Below are the lattice parameter a, Poisson's ratio, transverse speed of sound and longitudinal speed of sound of 6 crystals of space group P6_222 that contain silicon. All values come from calculations with PBEsol in the unnamed code.

```
crystal   a (Å)  Poisson's ratio  transverse speed of sound (km/s)  longitudinal speed of sound (km/s)
CrSi2    4.3665            0.186                             5.692                               9.168
MoSi2    4.5746            0.210                             5.002                               8.254
NbSi2    4.7713            0.185                             5.104                               8.212
WSi2     4.5766            0.225                             3.979                               6.680
TaSi2    4.7632            0.193                             4.072                               6.603
SrPt2Si  6.1550            0.360                             1.903                               4.073
```

Crystals with a higher longitudinal speed of sound mostly have a smaller lattice parameter a. The tendency does not hold for NbSi2 and WSi2. Of the two, NbSi2 has the higher longitudinal speed of sound (8.212 km/s against 6.680 km/s), while its lattice parameter a is larger: 4.7713 Å against 4.5766 Å.

At 6.1550 Å, the lattice parameter a of SrPt2Si is the largest in the set. That of CrSi2, 4.3665 Å, is the smallest. Down one group of the periodic table, the series CrSi2 4.3665 Å, MoSi2 4.5746 Å, WSi2 4.5766 Å shows a lattice parameter a that increases at each step.